For a first look at crystals that contain hydrogen, the table shows the density, density of states near the Fermi level and band gap of 14 of them, as calculated with PBE in CP2K.

\begin{tabular}{lrrrr}
\hline
crystal & structure & density (g/cm³) & DOS within 0.2 eV of the Fermi level (states/eV per atom) & band gap (eV) \\
\hline
AlGePbH & P3m1 & 6.560 & 0.1 & 0.000 \\
V2H & C2/m & 5.873 & 0.7 & 0.000 \\
CdSnH3F3 & Pmmm & 3.412 & 0.1 & 0.000 \\
CuPbH3 & cubic perovskite & 8.416 & 0.2 & 0.000 \\
VH & rock salt & 5.593 & 0.8 & 0.000 \\
ScHfH4 & R-3m & 7.246 & 0.2 & 0.000 \\
TiH & P4\_2/mmc & 4.046 & 0.6 & 0.000 \\
Ta2H & C2/m & 15.691 & 0.5 & 0.000 \\
CuBiH4 & Cmmm & 6.554 & 0.2 & 0.000 \\
ScTiH4 & R-3m & 3.349 & 0.3 & 0.000 \\
TlH2F & P4/mmm & 5.418 & 0.1 & 0.000 \\
GaH2F & P4/mmm & 3.179 & 0.1 & 0.000 \\
ScH2 & fluorite & 2.889 & 0.2 & 0.000 \\
ScZrH4 & R-3m & 4.284 & 0.3 & 0.000 \\
\hline
\end{tabular}

If you compare the density of states near the Fermi level with the density, no clear pattern shows up in this table. Look at the series ScTiH4 3.349 g/cm³, ScZrH4 4.284 g/cm³, ScHfH4 7.246 g/cm³. Only one element is swapped, each time for the next one down its group, and the density goes up every time. The density runs from 2.889 g/cm³ for ScH2 up to 15.691 g/cm³ for Ta2H.

Expect the PBE densities to be slightly too low, because the volumes usually come out slightly larger than measured.